# Computed Debye temperature, Young's modulus and density for crystals that contain lead

For 8 crystals that contain lead, the Debye temperature, Young's modulus and density given here were obtained from PBEsol calculations carried out with Quantum ESPRESSO.

| crystal | elastic Debye temperature (K) | Young's modulus (GPa) | density (g/cm³) |
|---|---|---|---|
| CsPbI3 (cubic perovskite) | 112.66 | 19.5 | 4.87 |
| TiPbS3 (P4mm) | 190.68 | 35.4 | 5.09 |
| BaPb3Te4 (Pm-3m) | 168.79 | 53.1 | 7.38 |
| Li2PbO3 (Cmc2_1) | 279.45 | 59.7 | 5.98 |
| SrPbSe2 (P4/mmm) | 218.95 | 67.7 | 6.45 |
| Sr3PbO (Pm-3m) | 273.88 | 88.8 | 6.02 |
| Pd3Pb (Cu3Au type) | 270.15 | 150.8 | 13.30 |
| Hf3PbB (Pm-3m) | 291.29 | 183.1 | 13.11 |

The Young's modulus and the density tend to rise together: where the Young's modulus is higher, the density is mostly higher too. The tendency does not hold for every pair. Sr3PbO has the higher Young's modulus (88.8 GPa against 53.1 GPa for BaPb3Te4), yet its density of 6.02 g/cm³ is lower than that of BaPb3Te4, at 7.38 g/cm³. The density ranges from 4.87 g/cm³ for CsPbI3 up to 13.30 g/cm³ for Pd3Pb.